**Density and mean nearest-neighbour distance of crystals that contain aluminium**

The table lists the density and mean nearest-neighbour distance of 11 crystals that contain aluminium, calculated with PET-OMat-S in UPET. The mean atomic mass needs no calculation beyond the formula.

```json
[
  {"crystal": "AlGaPN", "structure": "I2_12_12_1", "mean atomic mass (u)": 35, "density (g/cm³)": 3.8, "mean nearest-neighbour distance (Å)": 2.063},
  {"crystal": "ScAl3C3", "structure": "P6_3/mmc", "mean atomic mass (u)": 23, "density (g/cm³)": 3.3, "mean nearest-neighbour distance (Å)": 2.071},
  {"crystal": "Al3BAs4", "structure": "Amm2", "mean atomic mass (u)": 49, "density (g/cm³)": 3.9, "mean nearest-neighbour distance (Å)": 2.296},
  {"crystal": "Al3Ga2P5", "structure": "R3m", "mean atomic mass (u)": 38, "density (g/cm³)": 3.0, "mean nearest-neighbour distance (Å)": 2.383},
  {"crystal": "MnAl4", "structure": "Im-3m", "mean atomic mass (u)": 33, "density (g/cm³)": 3.1, "mean nearest-neighbour distance (Å)": 2.430},
  {"crystal": "Al5CoNi2Pt2", "structure": "C2/m", "mean atomic mass (u)": 70, "density (g/cm³)": 8.9, "mean nearest-neighbour distance (Å)": 2.500},
  {"crystal": "AlGa3SbAs3", "structure": "Cm", "mean atomic mass (u)": 73, "density (g/cm³)": 4.8, "mean nearest-neighbour distance (Å)": 2.508},
  {"crystal": "AlCo2Ni", "structure": "I4/mmm", "mean atomic mass (u)": 51, "density (g/cm³)": 7.5, "mean nearest-neighbour distance (Å)": 2.513},
  {"crystal": "AlCoCu2", "structure": "P-3m1", "mean atomic mass (u)": 53, "density (g/cm³)": 7.1, "mean nearest-neighbour distance (Å)": 2.559},
  {"crystal": "Al2GaIn3Sb6", "structure": "P3m1", "mean atomic mass (u)": 100, "density (g/cm³)": 5.0, "mean nearest-neighbour distance (Å)": 2.749},
  {"crystal": "LuAl3", "structure": "P6_3/mmc", "mean atomic mass (u)": 64, "density (g/cm³)": 5.6, "mean nearest-neighbour distance (Å)": 2.839}
]
```

A larger mean nearest-neighbour distance tends to go with a higher mean atomic mass. MnAl4 and Al3BAs4 run against this: MnAl4 has the larger mean nearest-neighbour distance (2.430 Å against 2.296 Å), yet its mean atomic mass is lower (33 u against 49 u). LuAl3 has the largest mean nearest-neighbour distance, 2.839 Å, and AlGaPN the smallest, 2.063 Å.